Listed below are 16 crystals of space group Cm with their bulk modulus, Young's modulus and Debye temperature, each worked out in MACE 0.3.16 with MACE-MPA-0.

```
crystal       bulk modulus (GPa)  Young's modulus (GPa)  elastic Debye temperature (K)
Sc3AlIn3N7                   181                 268.27                          609.2
TaNb3N4                      351                 409.07                          600.2
Sc2SiGeO7                    148                 158.24                          580.3
TaVCN                        301                 290.34                          495.2
Mg2GeSnO6                    115                 132.59                          481.5
Al4GaAsP4                     92                 111.32                          458.3
Si5GeSnC3                    115                 117.40                          444.2
Sc2GeSnO7                    117                 115.10                          440.8
MgGa2In2CdO8                 138                 125.10                          401.6
CoNi2PdSi8                   159                 108.85                          390.5
Al2Ga4SbPN4                   62                  75.66                          330.4
AlGa2BAs4                     73                  91.18                          329.9
AlGaIn4As6                    56                  61.79                          237.9
ZrHfInTlO6                    44                  51.40                          229.8
Zn3HgSe4                      51                  53.14                          210.5
Li2GeSe3                      20                  22.60                          176.2
```

As a rule of thumb, the Debye temperature tends to be higher where the Young's modulus is higher. There are exceptions. Not every crystal fits, though. MgGa2In2CdO8 has a higher Young's modulus than Al4GaAsP4 (125.10 GPa against 111.32 GPa), yet a lower Debye temperature (401.6 K against 458.3 K). The Debye temperature ranges from 176.2 K for Li2GeSe3 up to 609.2 K for Sc3AlIn3N7. The 3 crystals that contain scandium have a mean Debye temperature of 543.4 K. The others average 368.2 K.